**Shear modulus, density and band gap in crystals that contain zinc**

For 8 crystals that contain zinc, the table gives the shear modulus, density and band gap as calculated with r2SCAN in the unnamed plane-wave code.

| crystal | structure | shear modulus (GPa) | density (g/cm³) | band gap (eV) |
|---|---|---|---|---|
| HgZnTe2 | P6_3mc | 18.0 | 6.78 | 0.391 |
| MgZn3O4 | Pm-3m | 88.5 | 6.14 | 1.878 |
| HfZn3Al3 | R-3m | 55.5 | 6.05 | 0.000 |
| TiZnO3 | Pna2_1 | 82.4 | 5.36 | 3.195 |
| LiZnAs | half-Heusler | 47.0 | 4.75 | 1.219 |
| ScZnAlO4 | Imma | 90.7 | 4.49 | 4.045 |
| Zn3SiGe2P6 | C2 | 56.3 | 3.94 | 0.651 |
| Mg7Zn | P-6m2 | 23.4 | 2.31 | 0.000 |

Crystals with a higher shear modulus mostly have a larger band gap as well. Compare HfZn3Al3 and HgZnTe2. The shear modulus of HfZn3Al3 is higher, 55.5 GPa against 18.0 GPa, but its band gap is smaller: 0.000 eV against 0.391 eV.